Calculated minimum direct gaps of crystals of two elements

The table lists the minimum direct gaps of 11 crystals of two elements, calculated with PBEsol in GPAW 26.7.0. Structural relaxation was done beforehand with r2SCAN, a different method from that of the calculations themselves. Unlike the other columns, the mean atomic mass is not calculated but taken from the formula of each crystal.

```
crystal          minimum direct gap (eV)  mean atomic mass (u)
PtS (P4_2/mmc)                       0.2                 113.6
ZnO (wurtzite)                       0.7                  40.7
PtO2 (Pnnm)                          0.8                  75.7
FeS2 (Pnnm)                          1.1                  40.0
InI (Cmcm)                           1.2                 120.9
ZnSe (wurtzite)                      1.2                  72.2
SnS2 (Fd-3m)                         1.3                  60.9
ZnS (wurtzite)                       2.1                  48.7
AlP (wurtzite)                       2.4                  29.0
MgH2 (rutile)                        4.4                   8.8
SiO2 (P4_12_12)                      6.0                  20.0
```

Of the crystals in the table, SiO2 has the largest minimum direct gap at 6.0 eV, and PtS has the smallest, at 0.2 eV. There is a tendency for the mean atomic mass to be lower where the minimum direct gap is larger. One counterexample is InI, whose minimum direct gap of 1.2 eV is larger than that of ZnO (0.7 eV), although its mean atomic mass, 120.9 u, is higher than the 40.7 u of ZnO.